# Point defects in crystals that contain aluminium: change in volume per atom and distance to the site's neighbours

This table gives calculated change in volume per atom and distance to the site's neighbours for 8 point defects in crystals that contain aluminium. All values come from PET-OMat-S calculations that we run in UPET.

```
crystal	crystal structure	defect	change in volume (%)	mean distance to neighbours (Å)
La3Al11	Immm	Sc-doped, cell of 28 atoms	-2.1	3.3135
Al6Ag	R-3	Mg-doped, cell of 28 atoms	0.6	2.8964
Al2CoRh	P4/mmm	25% Pd	1.0	2.7562
GaAlAs2	Cm	Pb-doped, cell of 24 atoms	3.3	2.7376
AlInAsP	Pmm2	Sn-doped, cell of 32 atoms	1.7	2.6193
AlN	wurtzite	6.25% Pb, +1% biaxial strain in the (0001) plane	2.2	2.1934
Al3BN4	P-42m	Be-doped, +2.4% biaxial strain in the (001) plane, cell of 32 atoms	-1.3	1.8451
Al2PN	R3m	7.14% Si	-0.4	1.8119
```

Sorting the crystals by distance to the site's neighbours does not bring the change in volume per atom into any clear order.